### Calculated effective hole mass and mean nearest-neighbour distance of crystals of four elements

Using PBE+D3 in CP2K, we calculated the effective hole mass and mean nearest-neighbour distance of 11 crystals of four elements, and the results are collected in the table below.

```
crystal             hole mass (mₑ)  mean nearest-neighbour distance (Å)
LiGaSeS (P2/m)               0.438                               2.5604
LaCuTeS (P2_1/c)             0.324                               2.5314
Cd4B3SbO10 (Cm)              2.655                               1.6681
MgGeSn2N4 (C2)               0.805                               2.0526
La2LuAlO6 (C2/m)             1.401                               2.0488
Al4SbAs2P (Cm)               0.243                               2.4437
LiIn2AgSe4 (I-4)             0.290                               2.5533
Al3Ga2Sb4As (Imm2)           0.106                               2.6299
LiIn2AgTe4 (I-4)             0.211                               2.7426
AlGa3AsP3 (Cm)               0.209                               2.3793
ZnCdSn2O4 (I4mm)             0.974                               2.1103
```

No crystal in the table has an effective hole mass above that of Cd4B3SbO10, which comes to 2.655 mₑ, and none falls below that of Al3Ga2Sb4As, at 0.106 mₑ. A larger mean nearest-neighbour distance tends to go with a smaller effective hole mass in this table. The comparison of LiGaSeS with AlGa3AsP3 goes against the trend. With 2.5604 Å to 2.3793 Å, LiGaSeS has the larger mean nearest-neighbour distance, but with 0.438 mₑ to 0.209 mₑ, its effective hole mass is the larger of the two. Among the 3 crystals that contain oxygen, the mean effective hole mass comes to 1.677 mₑ, whereas the other crystals average 0.328 mₑ.